# Calculated density and mean nearest-neighbour distance of crystals of three elements

The table lists the calculated density and mean nearest-neighbour distance of 17 crystals of three elements, obtained at the SevenNet-0 level with SevenNet. Unlike the other columns, the mean atomic mass required no calculation beyond the formula.

| crystal | density (g/cm³) | mean atomic mass (u) | mean nearest-neighbour distance (Å) |
|---|---|---|---|
| TaNbMo2 (Heusler) | 11.388 | 116 | 2.804 |
| LaZnNi (P-62m) | 7.303 | 88 | 2.763 |
| GaAlSb2 (Pmc2_1) | 4.676 | 85 | 2.695 |
| YCuAs2 (P4/nmm) | 6.610 | 76 | 2.688 |
| Al2PdPt (P4/mmm) | 10.027 | 89 | 2.666 |
| SiGe4Sn3 (P-43m) | 5.050 | 84 | 2.550 |
| Al3NiRu2 (P4/mmm) | 7.265 | 57 | 2.543 |
| Nb2VNi (Ama2) | 7.986 | 74 | 2.524 |
| Co3PdIr (P2/m) | 12.486 | 95 | 2.503 |
| NaAgO (half-Heusler) | 5.260 | 49 | 2.469 |
| VMnAs (P4/nmm) | 7.463 | 60 | 2.397 |
| Ni4SiGe3 (Pm) | 7.527 | 60 | 2.352 |
| CsZnH3 (cubic perovskite) | 4.844 | 40 | 2.221 |
| ZrTiN2 (C2) | 6.280 | 42 | 2.172 |
| Li3CuF6 (R-3) | 3.101 | 20 | 1.942 |
| La2B3C (Amm2) | 4.953 | 54 | 1.894 |
| BaCaO4 (Cmmm) | 4.411 | 40 | 1.884 |

Where the mean nearest-neighbour distance was larger, the mean atomic mass was usually higher too. Not every pair followed this tendency. YCuAs2 had the larger mean nearest-neighbour distance (2.688 Å against 2.503 Å for Co3PdIr), yet its mean atomic mass was lower: 76 u against 95 u. The mean nearest-neighbour distance hardly separated Co3PdIr from NaAgO (2.503 Å against 2.469 Å). The mean atomic mass did, at 95 u against 49 u. No crystal in the table exceeded the mean nearest-neighbour distance of TaNbMo2, which came to 2.804 Å, and none fell below the 1.884 Å of BaCaO4.